Using SIESTA and LDA+U, we obtained the density, band gap and mean nearest-neighbour distance of 16 crystals that contain oxygen, listed in the table that follows. The mean atomic mass needs no calculation beyond the formula of each crystal.

| crystal | density (g/cm³) | band gap (eV) | mean nearest-neighbour distance (Å) | mean atomic mass (u) |
|---|---|---|---|---|
| Ba3TiO5 (I4/mcm) | 5.99 | 2.42 | 2.21 | 60.0 |
| MnO (R-3m) | 5.60 | 1.80 | 2.19 | 35.5 |
| Ba2TiPbO6 (Fm-3m) | 7.49 | 1.40 | 2.16 | 62.6 |
| Sr2ZrSnO6 (I4/m) | 6.04 | 3.99 | 2.16 | 48.1 |
| Sr2TiO4 (I4/mmm) | 5.15 | 2.35 | 2.09 | 41.0 |
| CaTiPb2O6 (P4mm) | 7.40 | 0.88 | 2.08 | 59.8 |
| ZrZnO3 (R-3) | 6.06 | 3.95 | 2.02 | 40.9 |
| ZrTiSn2O6 (P4mm) | 6.00 | 1.50 | 2.01 | 47.3 |
| NaCuO (I4/mmm) | 3.98 | 1.66 | 1.98 | 34.2 |
| ZrSnO4 (I4_1/amd) | 5.86 | 2.47 | 1.98 | 45.7 |
| Ti3SnO8 (Immm) | 4.99 | 1.86 | 1.96 | 32.5 |
| TiO2 (I4_1/amd) | 3.89 | 2.38 | 1.94 | 26.6 |
| NbBiO4 (I4_1/amd) | 6.55 | 2.64 | 1.93 | 61.0 |
| CuBiO2 (P2_1/m) | 8.25 | 0.90 | 1.92 | 76.1 |
| Ti2CO2 (I-4m2) | 3.83 | 0.82 | 1.88 | 27.9 |
| SiGeO4 (P6_3mc) | 2.42 | 4.19 | 1.63 | 27.5 |

The band gap and the density vary largely independently of each other across the table. The mean band gap is 2.98 eV among the 4 entries that contain zirconium and 1.94 eV among those that do not. The band gap is largest for SiGeO4 (4.19 eV) and smallest for Ti2CO2 (0.82 eV).